The distance to the site's neighbours and gap between filled and empty levels of point defects in crystals that contain oxygen

Listed are 8 point defects in crystals that contain oxygen with their distance to the site's neighbours and gap between filled and empty levels, each calculated with r2SCAN in VASP.

| crystal | crystal structure | defect | mean distance to neighbours (Å) | gap between filled and empty levels (eV) |
|---|---|---|---|---|
| BaSrTi2O6 | Amm2 | Ni-doped, cell of 40 atoms | 1.928 | 0.63 |
| SiGeO4 | Cmmm | Ta-doped, cell of 24 atoms | 1.994 | 0.77 |
| BPO4 | I-4 | Sn-doped, cell of 48 atoms | 2.071 | 0.71 |
| TiGeO4 | I4_1/a | Zr-doped, cell of 24 atoms | 2.187 | 3.04 |
| La2O3 | Ia-3 | Sc-doped, cell of 40 atoms | 2.212 | 3.72 |
| In2O3 | R-3c | 8.33% N | 2.243 | 1.00 |
| LaTaO4 | Cmc2_1 | 6.25% P | 2.472 | 0.98 |
| Mg7ZnO8 | P2/m | 12.5% Cl | 2.680 | 0.00 |

In the table, the largest gap between filled and empty levels belongs to Sc-doped La2O3 (3.72 eV) and the smallest gap between filled and empty levels to Mg7ZnO8 with 12.5% Cl (0.00 eV). The values of distance to the site's neighbours and gap between filled and empty levels in the table appear unrelated.